Table of band gap and mean nearest-neighbour distance for crystals that contain oxygen

Below are the band gap and mean nearest-neighbour distance of 7 crystals that contain oxygen. None of these numbers are measured. They come from vdW-DF-cx calculations done in SIESTA. The mean atomic mass in the table is not a calculated result. It follows directly from the formula.

```
crystal	structure	mean atomic mass (u)	band gap (eV)	mean nearest-neighbour distance (Å)
ScHO2	Cmc2_1	19	4.5	1.555
MgAlGaO4	Imma	26	3.7	1.957
CrFeO3	R3c	31	0.5	1.923
SnO2	rutile	50	0.2	2.093
AlRuBi2O6	P4/mmm	64	0.0	2.066
Ba3ZrHf2O9	Cmmm	67	3.3	2.260
PtO2	rutile	76	0.0	1.980
```

The mean nearest-neighbour distance and the mean atomic mass broadly move together here. A larger mean nearest-neighbour distance usually means a higher mean atomic mass, though not in every case. SnO2 goes against this. Its mean nearest-neighbour distance is larger than that of PtO2 (2.093 Å against 1.980 Å), yet its mean atomic mass is lower (50 u against 76 u). MgAlGaO4 and PtO2 almost match in mean nearest-neighbour distance (1.957 Å, 1.980 Å), and still the mean atomic mass separates them clearly (26 u, 76 u). One caveat: whether all of these crystals can be made is not something this kind of calculation answers, and some exist only on paper.